All values in the table were calculated with PBEsol in VASP 6.6.1 and give the elastic constant C33 and effective electron mass of 13 crystals that contain silver.

| crystal | C33 (GPa) | electron mass (mₑ) |
|---|---|---|
| LiIn2AgSe4 (I-4) | 53.4 | 0.11 |
| Ag3IBr2 (I4/mmm) | 83.0 | 0.18 |
| Ag2HgI4 (P-42m) | 21.4 | 0.19 |
| Al2CuAgS4 (I-42m) | 104.7 | 0.21 |
| AgCl (wurtzite) | 39.1 | 0.26 |
| Rb2AgI3 (P-3m1) | 29.2 | 0.28 |
| LiAg2PS4 (I-42m) | 70.8 | 0.29 |
| InAgGe2O6 (R-3) | 93.6 | 0.30 |
| AlGaAg2O4 (P-3m1) | 467.9 | 0.40 |
| AgBiO2 (R-3m) | 202.0 | 0.42 |
| AgPN2 (I-42d) | 275.1 | 0.46 |
| NaAgF2 (R-3m) | 104.5 | 0.53 |
| YAgS2 (P3m1) | 107.0 | 0.84 |

The effective electron mass is largest for YAgS2 (0.84 mₑ) and smallest for LiIn2AgSe4 (0.11 mₑ). Crystals with a larger effective electron mass tend to have a higher elastic constant C33. Against this tendency, Rb2AgI3 has a larger effective electron mass than Ag3IBr2 (0.28 mₑ and 0.18 mₑ) and still a lower elastic constant C33 (29.2 GPa and 83.0 GPa).